# Comparing distance to the site's neighbours, maximum gap near the Fermi level and change in volume per atom among point defects in crystals that contain zinc

The following table gives calculated values for the distance to the site's neighbours, maximum gap near the Fermi level and change in volume per atom of 9 point defects in crystals that contain zinc. The calculations were carried out in the unnamed plane-wave code with r2SCAN.

```
crystal     crystal structure                      defect  mean distance to neighbours (Å)  max. gap near the Fermi level (eV)  change in volume (%)
MgZnSe2                  R-3m   P-doped, cell of 52 atoms                             2.57                                0.85                 -0.29
Zn2Cd2SeS3                R3m  Hg-doped, cell of 48 atoms                             2.54                                0.90                  0.10
MgZn5O6                    Cm  In-doped, cell of 36 atoms                             2.09                                1.34                  2.45
ZnMoO4                   P2/c   S-doped, cell of 48 atoms                             2.33                                1.64                  2.79
Zn2SeS                   P3m1  Al-doped, cell of 32 atoms                             2.35                                1.93                  1.12
ScZn3AlO6                 R3m  Ga-doped, cell of 44 atoms                             1.89                                2.45                  0.58
Mg2ZnO3                 P-3m1   F-doped, cell of 24 atoms                             2.24                                3.07                  3.40
TiZnO3                    R3c  Zr-doped, cell of 40 atoms                             2.02                                3.32                  1.83
ZnSiO3                    R-3                      25% Sn                             2.02                                3.79                  6.92
```

Among these crystals, the change in volume per atom is largest for ZnSiO3 with 25% Sn and smallest for P-doped MgZnSe2, with values of 6.92 % and -0.29 % respectively. Broadly speaking, the maximum gap near the Fermi level increases with the change in volume per atom in this set, so that a larger change in volume per atom generally means a larger maximum gap near the Fermi level. The tendency does not hold for every pair. Compare In-doped MgZn5O6 and Ga-doped ScZn3AlO6: In-doped MgZn5O6 has the larger change in volume per atom (2.45 % against 0.58 %), while its maximum gap near the Fermi level is smaller (1.34 eV against 2.45 eV). Of the crystals in the table, 3 contain selenium. Their mean change in volume per atom is 0.31 %, whereas the remaining crystals have a mean of 3.00 %.